# Results for crystals of three elements: minimum optical phonon frequency, maximum zone-centre phonon frequency without LO shift, transverse speed of sound and Drude plasma energy

Calculations with PBEsol, performed in VASP, provide the minimum optical phonon frequency, maximum zone-centre phonon frequency without LO shift, transverse speed of sound and Drude plasma energy of the 7 crystals of three elements tabulated below.

| crystal | min. optical phonon at Γ (cm⁻¹) | max. phonon at Γ, no LO shift (cm⁻¹) | transverse speed of sound (km/s) | Drude plasma energy (eV) |
|---|---|---|---|---|
| NiPt2Re (P4/mmm) | 97 | 192 | 2.38 | 6.145 |
| FeCoNi (I4mm) | 166 | 277 | 2.98 | 6.020 |
| YPd2Si2 (I4/mmm) | 110 | 453 | 2.86 | 5.419 |
| Lu3MgO (Pm-3m) | 99 | 382 | 2.46 | 3.366 |
| Ti3AlC (Pm-3m) | 226 | 709 | 5.04 | 3.114 |
| La2AlSi (Amm2) | 90 | 342 | 2.11 | 3.058 |
| SrGa2H2 (P-3m1) | 113 | 1385 | 3.05 | 1.738 |

The data suggest that minimum optical phonon frequency and transverse speed of sound are linked, in the sense that a higher transverse speed of sound is mostly found together with a higher minimum optical phonon frequency. Against this tendency, FeCoNi has a higher minimum optical phonon frequency than SrGa2H2 (166 cm⁻¹ and 113 cm⁻¹) but a lower transverse speed of sound (2.98 km/s and 3.05 km/s). The highest transverse speed of sound in the table belongs to Ti3AlC (5.04 km/s), whereas the lowest transverse speed of sound is found for La2AlSi (2.11 km/s).